I ran PET-MAD-S 1.6 calculations in UPET for 10 crystals of three elements, and the table gives the resulting mean nearest-neighbour distance and density. The mean atomic mass did not need a calculation and simply followed from the chemical formula.

| crystal | mean nearest-neighbour distance (Å) | mean atomic mass (u) | density (g/cm³) |
|---|---|---|---|
| GaAlAs2 (Pmn2_1) | 2.46 | 61.64 | 4.471 |
| NbWC2 (Pmm2) | 2.21 | 75.19 | 11.245 |
| Ge5Te4S (I4/mmm) | 2.87 | 90.56 | 5.911 |
| AlCuSn (Fmmm) | 2.67 | 69.75 | 6.629 |
| LiGaO2 (P6_3/mmc) | 1.82 | 27.17 | 4.202 |
| KTaS3 (R3m) | 2.51 | 63.25 | 4.551 |
| Ca2Ge3Pb3 (P-4m2) | 3.23 | 114.96 | 7.622 |
| CaCd3Si (P4/nmm) | 2.77 | 81.08 | 5.893 |
| Y2Ga8Cu (P4/mmm) | 2.76 | 72.65 | 6.543 |
| Ti5C2N3 (I4/mmm) | 2.12 | 30.54 | 5.163 |

Crystals with a larger mean nearest-neighbour distance mostly had a higher mean atomic mass as well. This did not hold for AlCuSn compared with NbWC2. With a larger mean nearest-neighbour distance of 2.67 Å against 2.21 Å, AlCuSn still had a lower mean atomic mass, 69.75 u against 75.19 u. The mean nearest-neighbour distance ranged from 1.82 Å for LiGaO2 up to 3.23 Å for Ca2Ge3Pb3.